### Films that contain calcium: band gap and mean nearest-neighbour distance

We calculate the band gap and mean nearest-neighbour distance of 10 films that contain calcium with PBE, using the unnamed plane-wave code, and collect the results in the table below.

```
crystal               crystal structure                     film  band gap (eV)  mean nearest-neighbour distance (Å)
CaBr2(001)                       rutile                   11.0 Å           4.20                               2.8376
Ca3Pb2Br10(001)                       –  11 Å, Pb at the surface           3.07                               2.8746
CaSb2O6(11-20)                    P-31m                   10.6 Å           1.81                               2.0160
Sr3Ca3Ti6Se4O14(100)                  –   8 Å, Se at the surface           0.94                               2.0962
Ca2Zn3CdSb4(10-11)                    –  14 Å, Cd at the surface           0.40                               2.7891
Ca2Zn3SnSb4(10-11)                    –  14 Å, Sn at the surface           0.37                               2.8383
CaLaCu4Ge4(010)                    C2/m                    6.3 Å           0.00                               2.5660
CaZrSi2(010)                       Amm2                   10.2 Å           0.00                               2.6398
CaEu(11-20)                     WC type                    7.8 Å           0.00                               3.8255
CaMn5S6(100)                       C2/m                   11.1 Å           0.00                               2.4618
```

CaEu(11-20) has the largest mean nearest-neighbour distance in the table (3.8255 Å), and CaSb2O6(11-20) has the smallest mean nearest-neighbour distance (2.0160 Å). The mean nearest-neighbour distance and the band gap show no clear relation in this table. Close agreement in mean nearest-neighbour distance, 2.8746 Å for Ca3Pb2Br10(001) and 2.8383 Å for Ca2Zn3SnSb4(10-11), comes with a clear difference in band gap, 3.07 eV and 0.37 eV.